### Formation energy and lattice parameter a for a set of crystals of space group P-62m that contain carbon

Calculations with PBEsol, carried out in VASP, give the formation energy and lattice parameter a of the 17 crystals of space group P-62m that contain carbon listed below. Unlike the other columns, the mean atomic mass is not calculated but follows directly from the formula.

```
crystal     mean atomic mass (u)  formation energy (eV/atom)   a (Å)
Y3H5C                      31.53                      -0.261  6.2033
Y3CF5                      41.52                      -2.875  6.5032
Ni6Si2C                    46.70                      -0.364  6.0805
Y3CCl5                     50.66                      -1.212  7.6741
Fe6Ge2C                    54.70                      -0.088  6.2202
TaNb5C6                    59.80                      -0.549  5.3530
TaNb5C3N3                  60.29                      -0.968  5.2247
Ta3V7C6                    60.72                      -0.289  6.4353
Ti2W3SiC6                  62.28                      -0.119  6.1210
Ga2InAg3C3                 68.21                       0.660  6.1735
Ta2NbC3                    81.81                      -0.235  5.2400
Ta4Nb2C3N3                 82.31                      -0.839  5.1579
TaC                        96.48                      -0.140  5.2496
Ga2InAu3C3                 97.91                       0.607  6.2683
Ga2InHg3C3                 99.12                       0.728  6.1213
Ga2InTl3C3                100.38                       0.779  6.1005
Au6Si2C                   138.89                       0.546  7.7975
```

Among these crystals, the largest lattice parameter a belongs to Au6Si2C (7.7975 Å) and the smallest lattice parameter a to Ta4Nb2C3N3 (5.1579 Å). Here, lattice parameter a and mean atomic mass vary without any clear connection between them.

For Fe6Ge2C, the lattice parameter a is 6.2202 Å and the mean atomic mass is 54.70 u. For Ga2InHg3C3, the lattice parameter a is nearly the same at 6.1213 Å, while the mean atomic mass is clearly different at 99.12 u. The 4 crystals that contain niobium have a mean lattice parameter a of 5.2439 Å, the others one of 6.3806 Å. It should be kept in mind that such calculations say nothing about whether every one of these crystals can be made. Some exist only on paper.